Covered here: 7 crystals of space group P2/m that contain fluorine, each with its minimum direct gap and lattice parameter a as calculated by PBE in GPAW 26.7.0.

<table>
<tr><th>crystal</th><th>minimum direct gap (eV)</th><th>a (Å)</th></tr>
<tr><td>LaYF6</td><td>6.59</td><td>4.5347</td></tr>
<tr><td>LaLuF6</td><td>6.35</td><td>4.5150</td></tr>
<tr><td>Na5AgF6</td><td>2.57</td><td>5.8371</td></tr>
<tr><td>SrCuF3</td><td>2.53</td><td>4.6715</td></tr>
<tr><td>CaCuF3</td><td>2.49</td><td>4.3670</td></tr>
<tr><td>MgCuF3</td><td>2.21</td><td>3.8544</td></tr>
<tr><td>CdCuF3</td><td>1.20</td><td>4.2813</td></tr>
</table>

Across the table, lattice parameter a mostly increases along with minimum direct gap, so a larger minimum direct gap tends to mean a larger lattice parameter a. LaYF6 and Na5AgF6 run against this tendency: LaYF6 has the larger minimum direct gap of the two (6.59 eV against 2.57 eV), yet its lattice parameter a is smaller (4.5347 Å against 5.8371 Å). Also against the trend: LaLuF6 has a larger minimum direct gap than SrCuF3 (6.35 eV vs. 2.53 eV) but a smaller lattice parameter a (4.5150 Å vs. 4.6715 Å).